**Calculated longitudinal speed of sound, Poisson's ratio and shear modulus of crystals that contain ruthenium**

The table lists the longitudinal speed of sound, Poisson's ratio and shear modulus of 17 crystals that contain ruthenium, calculated with PET-OMat-S in UPET 0.3.1.

| crystal | longitudinal speed of sound (km/s) | Poisson's ratio | shear modulus (GPa) |
|---|---|---|---|
| CaRu4Sb12 (Im-3) | 4.233 | 0.301 | 39 |
| Ir3Ru2Si10 (I4/mmm) | 5.564 | 0.395 | 41 |
| IrRuSiGe (P2_1) | 4.247 | 0.364 | 44 |
| Ru4Ge3Pb (R3) | 4.562 | 0.335 | 56 |
| Mn3Ru3Ge2 (Amm2) | 4.890 | 0.330 | 57 |
| Hf3Ru3BiAsP (P-6) | 4.350 | 0.321 | 61 |
| Sc2TaNbRu4Si4 (Pm) | 6.145 | 0.314 | 81 |
| MnCo2Ni4Ru (Pmm2) | 5.559 | 0.292 | 83 |
| CoRuSiGe (Pm) | 6.009 | 0.296 | 84 |
| CoCuRu (Imm2) | 5.304 | 0.294 | 84 |
| Al5Ni2CuRu2 (P2/m) | 6.458 | 0.275 | 86 |
| Ru2SiGe (P2_1/m) | 5.946 | 0.302 | 88 |
| FeRuSi4 (P4/mmm) | 7.321 | 0.262 | 95 |
| Co7Ru (Cmm2) | 5.474 | 0.237 | 99 |
| Al5Co2Ru3 (C2/m) | 6.765 | 0.260 | 107 |
| RuSi (CsCl type) | 6.918 | 0.295 | 118 |
| RhRu3N (Pm-3m) | 6.535 | 0.275 | 146 |

Crystals with a higher Poisson's ratio mostly have a lower shear modulus. The tendency does not hold for Mn3Ru3Ge2 and CaRu4Sb12. With a Poisson's ratio of 0.330 against 0.301, Mn3Ru3Ge2 still has a shear modulus of 57 GPa, which is higher than the 39 GPa of CaRu4Sb12. Similar Poisson's ratios do not imply similar shear moduli: CaRu4Sb12 and Ru2SiGe have Poisson's ratios of 0.301 and 0.302 but shear moduli of 39 GPa and 88 GPa. The highest Poisson's ratio in the table belongs to Ir3Ru2Si10 (0.395), the lowest to Co7Ru (0.237). The 5 crystals that contain cobalt have a mean Poisson's ratio of 0.276, the others one of 0.314.